Each of the 8 crystals that contain nickel in the table was calculated with PET-OMat-S in UPET 0.3.1, and the columns give the elastic constant C12, elastic constant C11 and Young's modulus that came out.

```json
[
  {"crystal": "Ta7Ni6", "structure": "R-3m", "C12 (GPa)": 141.65, "C11 (GPa)": 327.5, "Young's modulus (GPa)": 231.7},
  {"crystal": "Ni3HgC", "structure": "Pm-3m", "C12 (GPa)": 135.98, "C11 (GPa)": 296.6, "Young's modulus (GPa)": 151.1},
  {"crystal": "AlNi4", "structure": "I4/m", "C12 (GPa)": 133.60, "C11 (GPa)": 272.4, "Young's modulus (GPa)": 208.7},
  {"crystal": "Ni2PdRu2Si10", "structure": "R3m", "C12 (GPa)": 121.68, "C11 (GPa)": 176.3, "Young's modulus (GPa)": 72.2},
  {"crystal": "InNi2Sn", "structure": "Heusler", "C12 (GPa)": 101.26, "C11 (GPa)": 138.1, "Young's modulus (GPa)": 68.1},
  {"crystal": "Co2Ni3Si10", "structure": "I4/mmm", "C12 (GPa)": 97.64, "C11 (GPa)": 223.0, "Young's modulus (GPa)": 134.6},
  {"crystal": "In2Ni3", "structure": "R-3m", "C12 (GPa)": 87.76, "C11 (GPa)": 185.8, "Young's modulus (GPa)": 124.0},
  {"crystal": "CdNi6Hg2Pb3", "structure": "P-6m2", "C12 (GPa)": 76.42, "C11 (GPa)": 157.1, "Young's modulus (GPa)": 97.1}
]
```

In the elastic constant C11 column the two ends are Ta7Ni6 and InNi2Sn: Ta7Ni6 has the highest elastic constant C11 with 327.5 GPa, and InNi2Sn the lowest elastic constant C11 with 138.1 GPa. The Young's modulus and the elastic constant C11 broadly move together here. Where the Young's modulus is higher, the elastic constant C11 is mostly higher too. An example that breaks the trend is AlNi4, which has a higher Young's modulus than Ni3HgC (208.7 GPa and 151.1 GPa) but an elastic constant C11 that is lower (272.4 GPa and 296.6 GPa).